The density and volume per atom of crystals of space group I4_1/amd from calculation

For 11 crystals of space group I4_1/amd, the table gives the density and volume per atom as calculated with PET-OMAD-S in UPET. Mean atomic masses are taken from the formulas, not from the calculations.

| crystal | mean atomic mass (u) | density (g/cm³) | volume per atom (Å³) |
|---|---|---|---|
| Pb | 207.20 | 10.97 | 31.378 |
| Bi2Se | 165.64 | 8.81 | 31.226 |
| PtRh | 149.00 | 17.43 | 14.193 |
| AlPt | 111.03 | 12.86 | 14.342 |
| Sb2Se | 107.50 | 6.41 | 27.860 |
| HfGa2 | 105.98 | 10.38 | 16.947 |
| As2Se | 76.27 | 6.06 | 20.886 |
| BiPO4 | 50.66 | 6.43 | 13.073 |
| P2Se | 46.97 | 4.62 | 16.892 |
| ZrSnO4 | 45.66 | 5.80 | 13.068 |
| YVO4 | 33.97 | 4.30 | 13.135 |

- As a tendency, a larger volume per atom is found together with a higher mean atomic mass.
- Compared with As2Se, PtRh has the higher mean atomic mass (149.00 u against 76.27 u), yet its volume per atom is smaller, at 14.193 Å³ against 20.886 Å³.
- Likewise, AlPt has a higher mean atomic mass than HfGa2 (111.03 u vs. 105.98 u) but a smaller volume per atom (14.342 Å³ vs. 16.947 Å³).
- In the series P2Se 16.892 Å³, As2Se 20.886 Å³, Sb2Se 27.860 Å³, Bi2Se 31.226 Å³, one element moves down its group and the volume per atom increases at each step.
- Among these crystals, Pb has the largest volume per atom, at 31.378 Å³, and ZrSnO4 the smallest volume per atom, at 13.068 Å³.
- The mean volume per atom is 13.092 Å³ for the 3 crystals that contain oxygen and 21.715 Å³ for the others.